The band gaps of 7 crystals with the cubic perovskite structure were calculated with LDA+SOC by means of the unnamed code. The values are reported in the table below. The mean atomic mass given in the table is not a result of the calculations but follows directly from the formula.

| crystal | mean atomic mass (u) | band gap (eV) |
|---|---|---|
| CsPbCl3 | 89 | 0.52 |
| CsPbBr3 | 116 | 0.18 |
| CsPbI3 | 144 | 0.03 |
| BaZrO3 | 55 | 3.10 |
| RbZnF3 | 42 | 3.60 |
| BaSnO3 | 61 | 0.83 |
| TlCdF3 | 75 | 3.42 |

The largest band gap in the table is found for RbZnF3 (3.60 eV), and the smallest band gap for CsPbI3 (0.03 eV). The mean atomic mass and the band gap are broadly related in the opposite sense, a higher mean atomic mass usually going with a smaller band gap. An exception is provided by TlCdF3 and BaZrO3. The mean atomic mass is higher for TlCdF3, at 75 u compared with 55 u, yet the band gap of TlCdF3 is larger, at 3.42 eV compared with 3.10 eV.